For 9 crystals of space group Fm-3m that contain iodine, we calculated the band gaps with SCAN, using VASP, and gathered the results in the table. The atomic positions and cell shapes come from an earlier relaxation with PBEsol. Unlike the other properties, the mean atomic mass needs no calculation beyond simple arithmetic, since it comes straight from the formula.

\begin{tabular}{lrr}
\hline
crystal & mean atomic mass (u) & band gap (eV) \\
\hline
NaSr2IO6 & 42.11 & 3.2 \\
K2AgWI6 & 113.13 & 0.0 \\
K2CuBiI6 & 111.21 & 0.2 \\
Cs2SnI6 & 127.33 & 0.2 \\
Rb2PtI6 & 125.27 & 0.6 \\
Cs2PtI6 & 135.81 & 0.7 \\
Cs2ZrI6 & 124.27 & 2.0 \\
K2AuBiI6 & 124.55 & 0.0 \\
Cs2TeI6 & 128.31 & 1.4 \\
\hline
\end{tabular}

Although the mean atomic mass of Cs2ZrI6 (124.27 u) is close to that of K2AuBiI6 (124.55 u), the two differ clearly in band gap: 2.0 eV for Cs2ZrI6, 0.0 eV for K2AuBiI6. There is no clear trend linking mean atomic mass and band gap among these crystals. Among the 3 crystals that contain potassium, the mean band gap is 0.1 eV. The remaining crystals average 1.4 eV.